### Computed band gap and ionisation energy for films that contain indium

Calculated values of the band gap and ionisation energy are reported here for 10 films that contain indium. All calculations used r2SCAN+rVV10 as implemented in VASP 6.6.1. The crystal structures had been relaxed beforehand with r2SCAN.

| crystal | crystal structure | film | band gap (eV) | ionisation energy (eV) |
|---|---|---|---|---|
| Sc4InN5(010) | Immm | 9.0 Å | 1.12 | 4.062 |
| GaIn2Sb3(010) | Imm2 | 13.5 Å | 0.50 | 4.651 |
| InTlTe2(101) | I4/mcm | 10.9 Å | 1.11 | 5.089 |
| InAs(10-10) | wurtzite | 14.9 Å | 0.69 | 5.100 |
| Al2InSbAs2(100) | Imm2 | 10.5 Å | 0.86 | 5.144 |
| AlInAs2(11-20) | R3m | 8.4 Å | 1.53 | 5.456 |
| In2AsP(11-20) | P3m1 | 8.4 Å | 1.59 | 5.485 |
| AlInAsP(100) | Pmn2_1 | 4.1 Å | 2.19 | 5.839 |
| In2O3(0001) | R-3c | 9.8 Å | 1.89 | 6.569 |
| GaInS3(100) | C2/m | 8.0 Å | 1.95 | 7.080 |

In terms of ionisation energy, GaInS3(100) (7.080 eV) and Sc4InN5(010) (4.062 eV) mark the two ends of the range. Band gap and ionisation energy broadly go together in this set, with a larger band gap usually matched by a higher ionisation energy. The tendency does not hold for Sc4InN5(010) and InAs(10-10). Although Sc4InN5(010) has a larger band gap (1.12 eV, against 0.69 eV for InAs(10-10)), its ionisation energy of 4.062 eV is lower than the 5.100 eV of InAs(10-10).